### Crystals that contain sulfur: calculated net spin moment per atom and volume per atom

This table records the calculated net spin moment per atom and volume per atom for 10 crystals that contain sulfur. All calculations were done with PBE in GPAW 26.7.0. PBE usually gives volumes slightly larger than measured, and so densities slightly too low.

```
crystal	net moment per atom (μB)	volume per atom (Å³)
LiMnS2 (R-3m)	1.00	16.260
NaCrWS4 (P2/m)	0.24	19.972
Zr2HfVS8 (P-4m2)	0.08	19.780
CrAuS2 (P-3m1)	0.75	17.442
ScMn2CuS4 (P4/mmm)	0.32	16.177
Mn2TeS (P-6m2)	0.00	19.524
MnZnS2 (P3m1)	1.25	21.282
MnZn4S5 (P6_3mc)	0.50	20.549
ZnCrSeS (Cm)	0.00	21.751
NaVS2 (R3m)	0.50	18.415
```

The values did not reveal any clear link between the volume per atom and the net spin moment per atom. LiMnS2 and ScMn2CuS4 had nearly the same volume per atom (16.260 Å³ and 16.177 Å³) but a clearly different net spin moment per atom: 1.00 μB against 0.32 μB.